Below are 13 cadmium vacancies in crystals that contain sulfur. Their outward shift of the neighbours, maximum shift of a host atom and defect formation energy were computed at the MACE-MPA-0+D3(BJ) level with MACE.

\begin{tabular}{lrrrrr}
\hline
crystal & crystal structure & defect & mean outward shift of neighbours (Å) & max. shift of a host atom (Å) & defect formation energy (eV) \\
\hline
Cd4TeSe2S & Pm & Cd vacancy (site 3 of 4), cell of 31 atoms & -0.232 & 0.513 & 1.861 \\
Zn3Cd3TeSe3S2 & P31m & Cd vacancy, cell of 35 atoms & -0.270 & 0.416 & 2.071 \\
Cd3Se2S & Cm & Cd vacancy (site 4 of 6), cell of 35 atoms & -0.265 & 0.314 & 2.187 \\
ZnCd5Se5S & Pm & Cd vacancy (site 5 of 5), cell of 23 atoms & -0.221 & 0.315 & 2.344 \\
MnCd4S5 & R3m & Cd vacancy (site 1 of 4), cell of 29 atoms & -0.183 & 0.281 & 2.519 \\
MgCd3Se2S2 & Cmm2 & Cd vacancy (site 2 of 2), cell of 31 atoms & -0.227 & 0.324 & 2.547 \\
CdS & rock salt & Cd vacancy, cell of 31 atoms & 0.114 & 0.114 & 2.611 \\
Cd4Hg2Se3S3 & Cm & Cd vacancy (site 4 of 4), cell of 23 atoms & -0.250 & 0.327 & 2.658 \\
Cd3HgSeS3 & P3m1 & Cd vacancy (next to 4 S), cell of 31 atoms & -0.199 & 0.209 & 2.826 \\
Zn3CdSe2S2 & P3m1 & Cd vacancy, cell of 31 atoms & -0.257 & 0.282 & 2.849 \\
ZnCd3S4 & P3m1 & Cd vacancy (site 1 of 3), cell of 31 atoms & -0.210 & 0.248 & 2.959 \\
Zn2CdS3 & P3m1 & Cd vacancy (site 1 of 2), cell of 35 atoms & -0.282 & 0.334 & 2.992 \\
Cd6TeS5 & P3m1 & Cd vacancy (site 3 of 6), cell of 35 atoms & -0.199 & 0.289 & 3.027 \\
\hline
\end{tabular}

The outward shift of the neighbours ranges from -0.282 Å for the Cd vacancy in Zn2CdS3 to 0.114 Å for the Cd vacancy in CdS. So the Cd vacancy in CdS has the largest value, and the Cd vacancy in Zn2CdS3 has the smallest. There is a general trend between the maximum shift of a host atom and the outward shift of the neighbours. It is not strict, but a larger maximum shift of a host atom mostly means a smaller outward shift of the neighbours.

An exception to the trend: the Cd vacancy in Cd4TeSe2S has a larger maximum shift of a host atom than the Cd vacancy in Cd3Se2S (0.513 Å against 0.314 Å), but a larger outward shift of the neighbours (-0.232 Å against -0.265 Å). We find the same kind of exception for the Cd vacancy in ZnCd5Se5S and the Cd vacancy in Zn3CdSe2S2. Here the Cd vacancy in ZnCd5Se5S has the larger maximum shift of a host atom, 0.315 Å compared with 0.282 Å. Its outward shift of the neighbours should then follow the tendency. Instead, the outward shift of the neighbours of the Cd vacancy in ZnCd5Se5S is larger, at -0.221 Å compared with -0.257 Å for the Cd vacancy in Zn3CdSe2S2. All defects here carry no charge. The energies refer to exchange of atoms with the pure elements.